**Properties of crystals of three elements: minimum direct gap, volume per atom, density and effective electron mass**

Listed here are 8 crystals of three elements together with their minimum direct gap, volume per atom, density and effective electron mass. All values were obtained from WC calculations carried out in GPAW 26.7.0.

| crystal | minimum direct gap (eV) | volume per atom (Å³) | density (g/cm³) | electron mass (mₑ) |
|---|---|---|---|---|
| LiAlS2 (P3m1) | 1.4 | 19.645 | 2.07 | 0.3 |
| CaAl2S4 (spinel) | 2.6 | 20.765 | 2.54 | 0.5 |
| ZrSi2O6 (C2) | 5.5 | 15.751 | 2.85 | 0.6 |
| MgTiO3 (cubic perovskite) | 2.3 | 11.044 | 3.61 | 0.3 |
| ZrSiO4 (Cmmm) | 1.5 | 10.286 | 4.93 | 0.6 |
| CaCo2O4 (spinel) | 1.0 | 10.626 | 4.95 | 1.4 |
| MgCd2Te3 (P3m1) | 1.0 | 33.734 | 5.18 | 0.1 |
| NbRhSi (half-Heusler) | 0.8 | 16.756 | 7.40 | 0.2 |

- In most cases, a crystal with a higher density than another has the smaller minimum direct gap of the two.
- Against this tendency, the minimum direct gap of ZrSi2O6 is larger than that of LiAlS2, 5.5 eV as opposed to 1.4 eV, even though ZrSi2O6 has the higher density of the two (2.85 g/cm³ as opposed to 2.07 g/cm³).
- Among these crystals, ZrSi2O6 shows the largest minimum direct gap (5.5 eV), while NbRhSi shows the smallest (0.8 eV).